## Net spin moment per atom and degree of spin polarisation near the Fermi level for a set of crystals that contain tellurium

This section reports net spin moment per atom and degree of spin polarisation near the Fermi level of 9 crystals that contain tellurium, computed with r2SCAN in VASP. The input structures were relaxed with PBE prior to this work. Mean atomic masses in the table are derived from the formulae, not from the calculations.

| crystal | structure | mean atomic mass (u) | net moment per atom (μB) | degree of spin polarisation (%) |
|---|---|---|---|---|
| Co2Te3 | R-3 | 100.13 | 0.24 | 4 |
| CoCu2SiTe4 | I-42m | 90.56 | 0.36 | 35 |
| Fe3TeO6 | R3 | 39.11 | 0.42 | 11 |
| LaCoTeO2 | Pmm2 | 71.49 | 0.56 | 50 |
| FeNi2TeO6 | R3 | 39.68 | 0.81 | 76 |
| V2Te3 | R-3 | 96.94 | 0.82 | 92 |
| TiTe | rock salt | 87.73 | 0.91 | 89 |
| Cr2Te3 | R-3 | 97.36 | 1.21 | 75 |
| MnCdTe2 | P-3m1 | 105.64 | 1.25 | 81 |

There is a tendency for the net spin moment per atom to be larger in crystals whose degree of spin polarisation near the Fermi level is higher, with some exceptions. A counterexample is V2Te3 against Cr2Te3: its degree of spin polarisation near the Fermi level is higher (92 % against 75 %), but its net spin moment per atom of 0.82 μB is smaller than the 1.21 μB of Cr2Te3. A mean degree of spin polarisation near the Fermi level of 30 % is found for the 3 crystals that contain cobalt, and one of 71 % for the rest.

It is not shown here that all of these crystals are obtainable. Several may exist only on paper.